Formation energy and density of crystals of space group P3m1

The table below gives the formation energy and density of 9 crystals of space group P3m1. I calculated all values with vdW-DF-C09 in SIESTA.

| crystal | formation energy (eV/atom) | density (g/cm³) |
|---|---|---|
| In5Ag9 | 0.08 | 9.2 |
| VWTe2Se2 | −0.36 | 8.0 |
| VWTe2S2 | −0.59 | 7.4 |
| HfTeS | −1.31 | 7.4 |
| ReSnSe2S2 | −0.19 | 6.9 |
| Mo3Ge2Sn2C3 | 0.49 | 6.7 |
| GaGe2SbTe5 | −0.14 | 6.3 |
| Ga2In4Sb5P | −0.05 | 5.4 |
| Al4Te2SeS | −0.56 | 3.6 |

Across this set, the formation energy gives no reliable indication of the density. Among these crystals, the formation energy reaches its maximum of 0.49 eV/atom for Mo3Ge2Sn2C3 and its minimum of −1.31 eV/atom for HfTeS. The 5 crystals that contain tellurium have a mean formation energy of −0.59 eV/atom, and the others one of 0.08 eV/atom.